For 21 crystals that contain cadmium, we calculated the band gap and formation energy with r2SCAN, using GPAW 26.7.0. The results are collected in the following table. The mean atomic mass in the table is not a calculated result. It follows directly from the formula.

\begin{tabular}{lrrrr}
\hline
crystal & structure & band gap (eV) & mean atomic mass (u) & formation energy (eV/atom) \\
\hline
Mg2CdH6 & Fm-3m & 0.0 & 19 & 0.386 \\
CdSiB4 & Pmmm & 0.0 & 31 & 0.607 \\
CdMoSnO6 & P312 & 2.2 & 47 & -1.752 \\
Al5Cd3 & P2/m & 0.0 & 59 & 0.182 \\
ZnCd5SeS5 & Cm & 1.5 & 72 & -0.825 \\
Zn3CdSe4 & P-4m2 & 1.6 & 78 & -0.818 \\
Cd2Cu4Si2Te3Se5 & Cm & 0.0 & 82 & -0.278 \\
CaCd2 & P6/mmm & 0.0 & 88 & -0.364 \\
Cd4TeSeS2 & Cm & 0.9 & 90 & -0.711 \\
CdCu2SiTe4 & Ama2 & 0.5 & 97 & -0.212 \\
Cd2Bi2S4IBr & Cm & 2.1 & 98 & -0.708 \\
Cd4HgSe5 & P6\_3mc & 0.6 & 105 & -0.658 \\
AlCd2AgTe4 & I-42m & 1.4 & 109 & -0.503 \\
ZnCd3Te4 & Pm & 1.2 & 114 & -0.553 \\
LaCd4 & I4/mmm & 0.0 & 118 & -0.305 \\
Cd3Os4Si3 & C2/m & 0.0 & 118 & 0.081 \\
ZnCd3HgTe4Se & C222 & 0.8 & 119 & -0.525 \\
Cd5PbTe6 & C2/m & 0.0 & 128 & -0.414 \\
Cd2Pb3Te2Se3 & C2/m & 0.5 & 134 & -0.553 \\
CdPb2Te3 & P-3m1 & 0.3 & 152 & -0.459 \\
CdPb3Te4 & Imma & 0.2 & 156 & -0.460 \\
\hline
\end{tabular}

- On the whole, a larger band gap tends to come with a lower formation energy.
- An exception: CdCu2SiTe4 has a band gap of 0.5 eV and Cd5PbTe6 one of 0.0 eV, so the band gap of CdCu2SiTe4 is larger. Even so, the formation energy of CdCu2SiTe4 (-0.212 eV/atom) is higher than that of Cd5PbTe6 (-0.414 eV/atom).
- Splitting the table helps here: the 3 crystals that contain sulfur have an average band gap of 1.5 eV, the other crystals one of 0.5 eV.